Calculated longitudinal speed of sound, transverse speed of sound and density of crystals of space group Fdd2

We begin with a table of 7 crystals of space group Fdd2. It shows the longitudinal speed of sound, transverse speed of sound and density of each crystal, calculated in UPET 0.3.1 with PET-MAD-S 1.6.

```
crystal  longitudinal speed of sound (km/s)  transverse speed of sound (km/s)  density (g/cm³)
HfP2S6                                  2.7                               1.5             2.90
ZrP2S6                                  2.8                               1.4             2.28
In2TeS                                  2.9                               1.7             5.49
TiWSn4                                  4.1                               2.3             9.21
HfSiGe                                  5.0                               3.0             9.17
ZrHfN2                                  6.6                               4.1            10.49
MoSiGe                                  6.6                               4.0             7.72
```

When we compare transverse speed of sound and density, we find that the two tend to rise together: a higher transverse speed of sound mostly goes with a higher density. The trend does not hold for MoSiGe and TiWSn4. Although the transverse speed of sound of MoSiGe is higher (4.0 km/s compared with 2.3 km/s), its density of 7.72 g/cm³ is lower than the 9.21 g/cm³ of TiWSn4.